## Data on crystals of space group R-3m: volume per atom and density

For 9 crystals of space group R-3m, the volume per atom and density given here were obtained from optB86b-vdW calculations carried out with VASP. The mean atomic mass needs no calculation of the crystal and is obtained from the formula alone.

| crystal | volume per atom (Å³) | density (g/cm³) | mean atomic mass (u) |
|---|---|---|---|
| B | 7.2 | 2.477 | 10.8 |
| GaAlN2 | 8.9 | 5.785 | 31.2 |
| CoPtO2 | 10.3 | 11.503 | 71.5 |
| V2GaC | 11.9 | 6.409 | 45.9 |
| Nb2W3 | 16.6 | 14.756 | 147.5 |
| Zr3TiS8 | 22.0 | 3.635 | 48.2 |
| GeSnSe2 | 24.8 | 5.857 | 87.3 |
| Bi3SbSe6 | 28.4 | 7.150 | 122.3 |
| Bi2Te2S | 31.6 | 7.422 | 141.0 |

- At one end of the range stands Bi2Te2S, whose volume per atom of 31.6 Å³ is the largest in the table, and at the other end B, with 7.2 Å³.
- The mean atomic mass and the volume per atom tend to rise together: where the mean atomic mass is higher, the volume per atom is mostly larger too.
- Nb2W3 and GeSnSe2 go against this: Nb2W3 has the higher mean atomic mass of the two (147.5 u against 87.3 u), yet its volume per atom is smaller (16.6 Å³ against 24.8 Å³).